Calculations with PBE in VASP give the elastic constant C33 and density of 11 crystals that contain zinc. The table collects the results.

```
crystal    structure  C33 (GPa)  density (g/cm³)
ZnCd2Se3       I-4m2       64.5              5.3
Zn3Te2S        I-4m2       69.1              5.1
MgZnTe2         P3m1       72.5              4.5
ZnHgTeSe        P3m1       83.0              6.5
Zn3Te2Se        P3m1       90.0              5.3
ZnSiSe3          R3c       94.3              5.2
ZnHgS2        P6_3mc      111.1              5.9
ZnHgS2          P3m1      114.6              5.8
ZnBe3Te3S        R3m      120.9              4.8
Zn2NiPd       P4/mmm      175.2              9.2
Mg3ZnO4         P3m1      198.6              3.4
```

Knowing the elastic constant C33 of a crystal in this table does not tell us much about its density. At the top of the range lies Zn2NiPd, with a density of 9.2 g/cm³. At the bottom lies Mg3ZnO4, with 3.4 g/cm³.